**Mean nearest-neighbour distance and density across crystals of space group Immm**

For 11 crystals of space group Immm we calculated the mean nearest-neighbour distance and density with PBEsol in the unnamed plane-wave code, and the table collects those values. The mean atomic mass is set by the formula alone, and the calculations don't enter into it.

```
crystal      mean nearest-neighbour distance (Å)  mean atomic mass (u)  density (g/cm³)
InBi                                      3.1007                161.90              9.3
ZrHf2Se6                                  2.7383                102.45              7.6
InAs                                      2.8240                 94.87              7.0
Lu2AlSi2                                  2.6181                 86.62              7.8
HfPb3O8                                   2.1148                 77.34              9.4
ZrHf2S6                                   2.6643                 71.17              6.0
TiIr2WO8                                  1.9533                 62.01              9.6
ZrHf2O6                                   2.1839                 60.47              9.4
BaSrNi6O8                                 1.9568                 44.07              5.4
Si3GeSn4O16                               1.8505                 36.99              6.1
Na3ClF2                                   2.3539                 23.74              2.5
```

If you sort by mean nearest-neighbour distance, you'll see that the mean atomic mass mostly goes up along with it, so a larger mean nearest-neighbour distance tends to come with a higher mean atomic mass. Against the trend, Na3ClF2 has a larger mean nearest-neighbour distance than TiIr2WO8, 2.3539 Å against 1.9533 Å, and a mean atomic mass that is lower, 23.74 u against 62.01 u. For mean nearest-neighbour distance, the two ends are InBi at 3.1007 Å and Si3GeSn4O16 at 1.8505 Å.